For 11 single layers, the ionisation energy, energy above the bulk, effective electron mass and minimum direct gap were calculated with HSE06+D3 using VASP, and the results are gathered in the following table.

```
crystal  ionisation energy (eV)  energy above the bulk (J/m²)  electron mass (mₑ)  minimum direct gap (eV)
MgCl2                      9.22                          0.15               0.405                    7.498
YSiTe3                     6.17                          0.18               0.347                    1.847
Al2Se5                     6.00                          0.19               0.300                    2.572
InS                        6.86                          0.19               0.240                    2.715
SiBiTe3                    5.70                          0.20               0.138                    2.315
InSiTe3                    5.68                          0.20               0.337                    1.538
SnS2                       7.40                          0.21               0.358                    2.818
InSbS                      5.79                          0.21               0.250                    2.588
Bi2Te3                     5.67                          0.23               0.098                    1.734
SiS2                       7.03                          0.25               0.258                    2.992
As2Te2S                    5.17                          0.26               0.096                    1.466
```

Within this set, MgCl2 has the largest effective electron mass, at 0.405 mₑ, whereas As2Te2S has the smallest effective electron mass, at 0.096 mₑ. There is a general tendency for the effective electron mass to increase along with the ionisation energy: a higher ionisation energy usually goes together with a larger effective electron mass. An exception can be seen in InS compared with InSiTe3, since InS has a higher ionisation energy (6.86 eV as opposed to 5.68 eV) but a smaller effective electron mass (0.240 mₑ as opposed to 0.337 mₑ). Likewise, SiS2 has a higher ionisation energy than YSiTe3, with 7.03 eV as opposed to 6.17 eV, but its effective electron mass is smaller: 0.258 mₑ for SiS2 and 0.347 mₑ for YSiTe3. InSiTe3 and Bi2Te3 have nearly the same ionisation energy, 5.68 eV and 5.67 eV, yet their values of effective electron mass differ clearly, at 0.337 mₑ and 0.098 mₑ.